**Computed band gap, formation energy and effective electron mass for a set of crystals of space group P6_3mc**

We begin with a table of 6 crystals of space group P6_3mc and their band gap, formation energy and effective electron mass. The values come from calculations with HSE06, carried out in VASP.

| crystal | band gap (eV) | formation energy (eV/atom) | electron mass (mₑ) |
|---|---|---|---|
| TiSiO4 | 5.93 | -3.0874 | 2.694 |
| SrNiO3 | 3.08 | -1.7473 | 1.569 |
| SnSiO4 | 5.02 | -2.1204 | 0.499 |
| CaAlAsO | 2.88 | -1.9939 | 0.300 |
| ZnS | 3.32 | -0.9423 | 0.198 |
| CaInAsO | 1.59 | -1.5292 | 0.170 |

There is a tendency in the table for the effective electron mass to be smaller where the formation energy is higher. SrNiO3 and SnSiO4 are one example that goes against this tendency. SrNiO3 has the higher formation energy (-1.7473 eV/atom against -2.1204 eV/atom), but its effective electron mass is larger: 1.569 mₑ against 0.499 mₑ. The effective electron mass ranges from 0.170 mₑ for CaInAsO to 2.694 mₑ for TiSiO4.